# Crystals of space group Imma that contain cobalt: degree of spin polarisation near the Fermi level and lattice parameter b

The values of degree of spin polarisation near the Fermi level and lattice parameter b in this table are calculated, not measured. They come from PBEsol runs in the unnamed code for 11 crystals of space group Imma that contain cobalt.

| crystal | degree of spin polarisation (%) | b (Å) |
|---|---|---|
| FeCo | 57.3 | 3.954 |
| TiMnCo | 11.3 | 4.746 |
| HfMnCo | 6.1 | 4.941 |
| ScMnCo | 7.2 | 4.991 |
| CoIrW | 32.0 | 5.079 |
| CoIrMo | 32.5 | 5.084 |
| MnCoIr | 11.6 | 5.086 |
| TaCoIr | 18.3 | 5.133 |
| LuMnCo | 4.5 | 5.136 |
| YMnCo | 9.2 | 5.198 |
| LuCoRh | 22.1 | 5.259 |

Knowing the lattice parameter b of a crystal in this table says little about its degree of spin polarisation near the Fermi level. CoIrMo and LuMnCo match closely in lattice parameter b (5.084 Å, 5.136 Å). Their degree of spin polarisation near the Fermi level values of 32.5 % and 4.5 % do not. The highest degree of spin polarisation near the Fermi level here is 57.3 %, for FeCo. The lowest is 4.5 %, for LuMnCo.